# Band gap, volume per atom and density across crystals of space group P-43m

For 11 crystals of space group P-43m, band gap, volume per atom and density were calculated with HSE06, using the unnamed code. The results are tabulated below. Mean atomic mass follows directly from composition and needs no calculation.

| crystal | band gap (eV) | volume per atom (Å³) | density (g/cm³) | mean atomic mass (u) |
|---|---|---|---|---|
| In4BiSb3 | 0.00 | 35.886 | 6.0 | 129.19 |
| BeCu3O4 | 0.00 | 9.882 | 5.5 | 32.96 |
| InAu4Pd7 | 0.00 | 19.559 | 11.7 | 137.30 |
| Sn7C | 0.00 | 29.420 | 5.9 | 105.37 |
| SiGe4Sn3 | 0.35 | 26.702 | 5.2 | 84.34 |
| B4As3N | 0.93 | 11.375 | 5.1 | 35.25 |
| GaIn3N4 | 0.97 | 14.351 | 6.8 | 58.78 |
| Hf4PdPt3Ge4 | 1.19 | 19.154 | 12.3 | 141.34 |
| MnCd3Te4 | 1.56 | 34.627 | 5.4 | 112.82 |
| Mg3BeTe4 | 3.26 | 30.595 | 4.0 | 74.04 |
| ScAl3N4 | 4.47 | 11.350 | 3.3 | 22.74 |

At the top of the density range is Hf4PdPt3Ge4 with 12.3 g/cm³. At the bottom is ScAl3N4 with 3.3 g/cm³. Mean atomic mass and density tend to rise together: where mean atomic mass is higher, density is usually higher. An exception: MnCd3Te4 has a higher mean atomic mass than GaIn3N4 (112.82 u, 58.78 u), while its density of 5.4 g/cm³ is lower than the 6.8 g/cm³ of GaIn3N4. Despite heavier atoms, MnCd3Te4 is less dense than GaIn3N4. Its atoms take up more room, 34.627 Å³ per atom against 14.351 Å³. With density equal to mean atomic mass over volume per atom, that explains the difference. The same break in the trend shows for Mg3BeTe4 and BeCu3O4. The mean atomic mass of Mg3BeTe4 is higher, 74.04 u against 32.96 u, while its density (4.0 g/cm³) is lower than that of BeCu3O4 (5.5 g/cm³). Why Mg3BeTe4 is less dense than BeCu3O4 even with heavier atoms: each atom of Mg3BeTe4 has 30.595 Å³, each atom of BeCu3O4 only 9.882 Å³. As density is mean atomic mass over volume per atom, that accounts for it.